## Computed band gap and surface energy of films with (10-10) faces that contain phosphorus

Below are the band gap and surface energy of 12 films with (10-10) faces that contain phosphorus. All values come from PBEsol calculations run in the unnamed plane-wave code.

```
crystal               crystal structure    film  band gap (eV)  surface energy (J/m²)
AlP(10-10)                     wurtzite   6.7 Å          1.744                   0.86
Mo3P2C(10-10)                       R32   4.7 Å          0.000                   2.42
Al3In3SbAs3P2(10-10)               P31m  18.6 Å          0.983                   0.59
VP(10-10)                     NiAs type  13.4 Å          0.000                   1.93
Ni6Ge2P(10-10)                    P-62m  10.6 Å          0.000                   1.87
In6PN5(10-10)                      P31m  16.4 Å          0.272                   1.30
In6SbAs3P2(10-10)                  P31m  12.9 Å          0.834                   0.53
BaNaP(10-10)                      P-62m  20.4 Å          0.597                   0.63
Ga2InP3(10-10)                   P6_3mc   6.8 Å          1.115                   0.64
In6SbAs2P3(10-10)                  P31m  12.8 Å          0.848                   0.50
Sr3P2(10-10)                      P-3m1  13.2 Å          0.000                   1.09
Mn2P(10-10)                       P-62m  20.8 Å          0.000                   2.37
```

Looking at the surface energy, Mo3P2C(10-10) comes out on top with 2.42 J/m², and In6SbAs2P3(10-10) comes last with 0.50 J/m². Broadly speaking, the crystals whose band gap is larger are the ones whose surface energy is lower. One exception is AlP(10-10) compared with In6SbAs3P2(10-10): AlP(10-10) has the larger band gap of the two (1.744 eV against 0.834 eV), yet its surface energy is higher (0.86 J/m² against 0.53 J/m²). A further exception shows up for Ga2InP3(10-10) and In6SbAs2P3(10-10). With 1.115 eV against 0.848 eV, Ga2InP3(10-10) has the larger band gap of the two, while its surface energy (0.64 J/m²) is higher than that of In6SbAs2P3(10-10) (0.50 J/m²). The mean surface energy is 0.54 J/m² for the group of 3 crystals that contain antimony, against 1.46 J/m² outside that group.